## Formation energy, effective electron mass and mean nearest-neighbour distance of crystals that contain indium

We calculated the formation energy, effective electron mass and mean nearest-neighbour distance of 7 crystals that contain indium with HSE06. The calculations were run in VASP. The results are in the table. We did not calculate the mean atomic mass. It comes directly from the formula of each crystal.

```
crystal               formation energy (eV/atom)  mean atomic mass (u)  electron mass (mₑ)  mean nearest-neighbour distance (Å)
TaNbIn2O8 (P2)                            -2.436                    53                1.09                                 1.95
In2TeSe (Fmmm)                            -0.441                   109                0.49                                 2.89
Na2InH4BrO4 (P4/nmm)                      -1.385                    26                0.43                                 1.43
InAgS2 (I-42d)                            -0.548                    72                0.16                                 2.50
InTlAg2S4 (I-4)                           -0.376                    83                0.13                                 2.51
In6AsN5 (P31m)                             0.048                    69                0.05                                 2.19
In3As2P (I-4m2)                           -0.351                    88                0.04                                 2.60
```

Of all the crystals, TaNbIn2O8 has the largest effective electron mass (1.09 mₑ). In3As2P has the smallest effective electron mass (0.04 mₑ). Crystals with a higher formation energy mostly have a smaller effective electron mass. This is a trend, not a strict rule. In2TeSe does not fit the trend when compared with Na2InH4BrO4. It has the higher formation energy of the two (-0.441 eV/atom and -1.385 eV/atom). However, its effective electron mass is larger (0.49 mₑ and 0.43 mₑ).